### Calculated formation energy, density of states near the Fermi level, Fermi velocity and lattice parameter a of crystals of space group Pmmm that contain nickel

For 8 crystals of space group Pmmm that contain nickel, the formation energy, density of states near the Fermi level, Fermi velocity and lattice parameter a were calculated in GPAW 26.7.0 with PBE, and the table collects the results.

\begin{tabular}{lrrrr}
\hline
crystal & formation energy (eV/atom) & DOS within 0.2 eV of the Fermi level (states/eV per atom) & mean Fermi velocity (×10⁵ m/s) & a (Å) \\
\hline
NbCoNiIr & -0.37 & 0.597 & 3.0 & 3.71 \\
TiZnNi2 & -0.36 & 0.843 & 3.0 & 3.01 \\
NbAlCoNi & -0.31 & 0.820 & 3.3 & 2.80 \\
MnZnNi2 & -0.15 & 0.444 & 4.5 & 2.78 \\
MnCoNiPt & -0.13 & 1.246 & 2.6 & 3.68 \\
HfNi2W & -0.07 & 1.040 & 3.5 & 2.79 \\
CoNiMo2 & 0.00 & 0.849 & 3.4 & 2.64 \\
Ni2AuIr & 0.12 & 1.464 & 2.1 & 2.74 \\
\hline
\end{tabular}

NbCoNiIr had the largest lattice parameter a, 3.71 Å, and CoNiMo2 the smallest, 2.64 Å. As a tendency, crystals with a larger lattice parameter a showed a lower formation energy. MnCoNiPt and NbAlCoNi went against this. MnCoNiPt had the larger lattice parameter a, 3.68 Å against 2.80 Å, but its formation energy, −0.13 eV/atom, was higher than the −0.31 eV/atom of NbAlCoNi. For the crystals that contain cobalt, 4 in all, the mean lattice parameter a came to 3.21 Å. The others averaged 2.83 Å. A close match in lattice parameter a between NbAlCoNi and HfNi2W, 2.80 Å and 2.79 Å, did not carry over to the formation energy, which was −0.31 eV/atom and −0.07 eV/atom.

Calculations of this kind do not tell whether every crystal here can be made. Some of them exist only on paper.